**Results for crystals that contain oxygen: shear modulus, density and Debye temperature**

For 15 crystals that contain oxygen, shear modulus, density and Debye temperature were calculated with PET-OMat-S in UPET 0.3.1 and are given in the table.

```
crystal     structure  shear modulus (GPa)  density (g/cm³)  elastic Debye temperature (K)
KMnO2           I-42d                 20.8             3.29                            333
Mg3CdO4          P3m1                 39.7             3.87                            451
ScInB2O6          R-3                 72.5             4.35                            618
YScV2O8           I-4                 51.7             4.38                            509
MoSeO4           Cmmm                 62.9             5.52                            493
Zn3Cd2CuO6       P3m1                 27.7             5.85                            306
Ba2ZrTiO6        P4mm                 83.9             5.95                            512
Li2TaCo3O8       R-3m                 62.7             5.99                            501
LaLuAl2O6       P-3m1                 67.9             6.15                            477
NbVAg2O6           R3                 15.8             6.22                            234
Ba2TiMoO6       Fm-3m                 89.2             6.27                            522
TiIn3O6            R3                 54.0             6.31                            417
TaNb3O8          Cmmm                 96.2             6.65                            551
CuO         rock salt                 10.1             6.91                            194
RuWO5            Pmma                109.3             7.32                            564
```

A tendency showed between shear modulus and Debye temperature: the two mostly rose together. LaLuAl2O6 and YScV2O8 did not fit the tendency. LaLuAl2O6 had the higher shear modulus, 67.9 GPa against 51.7 GPa, and still the lower Debye temperature, 477 K against 509 K. Another exception was found for Ba2TiMoO6 and ScInB2O6. The shear modulus of Ba2TiMoO6 was higher (89.2 GPa against 72.5 GPa for ScInB2O6), but its Debye temperature of 522 K was lower than the 618 K of ScInB2O6.

These results say nothing about whether each crystal can be made. Some of them exist only on paper.